# Summary of maximum atomic spin moment and maximum gap near the Fermi level in point defects in crystals that contain fluorine

Here we give calculated maximum atomic spin moment and maximum gap near the Fermi level for 6 point defects in crystals that contain fluorine. All values come from LDA runs in GPAW.

```
crystal    crystal structure                                      defect  max. spin moment of an atom (μB)  max. gap near the Fermi level (eV)
CaF2                fluorite                 F vacancy, cell of 23 atoms                             0.030                                5.68
H4NF                  P6_3mc                                       25% O                             0.453                                4.31
VF4                        –           Mo-doped, sheet, cell of 20 atoms                             0.981                                2.91
RbMnF3      cubic perovskite                  Ga-doped, cell of 40 atoms                             4.314                                0.97
NiPtF6                   R-3                Ni vacancy, cell of 31 atoms                             1.666                                0.74
Na2FeCoF6               C2/m  F vacancy (next to 2 Co), cell of 29 atoms                             3.653                                0.36
```

The largest maximum gap near the Fermi level in the table belongs to the F vacancy in CaF2 (5.68 eV), the smallest to the F vacancy in Na2FeCoF6 (0.36 eV). On the whole, entries whose maximum gap near the Fermi level is larger show a smaller maximum atomic spin moment. Compare Ga-doped RbMnF3 and the Ni vacancy in NiPtF6: Ga-doped RbMnF3 has the larger maximum gap near the Fermi level, 0.97 eV against 0.74 eV, yet its maximum atomic spin moment of 4.314 μB is larger than the 1.666 μB found for the Ni vacancy in NiPtF6.